Calculated work function, density of states near the Fermi level and net spin moment per atom of films with (10-10) faces

We calculated the work function, density of states near the Fermi level and net spin moment per atom of 7 films with (10-10) faces with WC. The calculations were run in SIESTA 5.4.2. The results are in the table. The crystal structures were relaxed with PBE before these calculations.

```
crystal             crystal structure                     film  work function (eV)  DOS within 0.2 eV of the Fermi level (states/eV per atom)  net moment per atom (μB)
NiPd5(10-10)                    P-3m1                    9.6 Å               4.981                                                      1.800                      0.41
ZnCo(10-10)                 NiAs type                    4.5 Å               4.501                                                      0.981                      0.73
Ti3TlAg2Ge3(10-10)                  –  12 Å, Tl at the surface               3.421                                                      0.886                      0.04
TiAgGe(10-10)                       –  12 Å, Ag at the surface               3.634                                                      0.789                      0.14
Ti3Ag2PdGe3(10-10)                  –  12 Å, Pd at the surface               3.568                                                      0.732                      0.15
Ti3ZnAg2Ge3(10-10)                  –  12 Å, Zn at the surface               3.776                                                      0.677                      0.09
MnNiTe2(10-10)                  P-3m1                   10.5 Å               4.682                                                      0.555                      0.86
```

Crystals with a larger net spin moment per atom mostly have a larger work function as well. This is a trend, not a strict rule. An exception is Ti3Ag2PdGe3(10-10). Its net spin moment per atom is larger than that of Ti3ZnAg2Ge3(10-10), at 0.15 μB against 0.09 μB. Its work function is smaller, though, at 3.568 eV against 3.776 eV. The mean net spin moment per atom is 0.10 μB for the 4 crystals that contain germanium. It is 0.67 μB for the other crystals. In the table, the net spin moment per atom ranges from 0.04 μB for Ti3TlAg2Ge3(10-10) to 0.86 μB for MnNiTe2(10-10). So MnNiTe2(10-10) has the largest net spin moment per atom and Ti3TlAg2Ge3(10-10) the smallest net spin moment per atom.